**Densities of states near the Fermi level for a set of crystals that contain indium**

Values of densities of states near the Fermi level were computed with PBE in FLEUR for 17 crystals that contain indium. They are listed below. The geometries were taken from earlier relaxations with PBEsol. Unlike the other columns, the mean atomic mass is not calculated but taken from the formula.

```
crystal	structure	mean atomic mass (u)	DOS within 0.2 eV of the Fermi level (states/eV per atom)
Zr3Hf2In	P-6m2	124	0.87
InNi3N	Pm-3m	61	0.36
Ca3In	Fm-3m	59	0.69
LuIn3	Cu3Au type	130	0.42
In3Sb	Fm-3m	117	0.49
NaIn2	P6/mmm	84	0.43
Ti2InC	P6_3/mmc	56	0.31
In4Au	Ccce	131	0.38
In3Au	P6_3/mmc	135	0.39
In2NiCu2Ag3	Amm2	92	0.37
In2NiAg2Au	P3m1	117	0.30
InAu2	P6_3/mmc	170	0.25
InNi	R-3m	87	0.48
AlIn2AsN2	P3m1	60	0.22
InNiAu	P6_3/mmc	123	0.45
In4Au3Sn2	P-3m1	143	0.34
GaInSbAs	P3m1	95	0.11
```

Zr3Hf2In has the highest density of states near the Fermi level (0.87 states/eV per atom) and GaInSbAs the lowest (0.11 states/eV per atom). Comparing the density of states near the Fermi level with the mean atomic mass for these crystals gives no clear relation.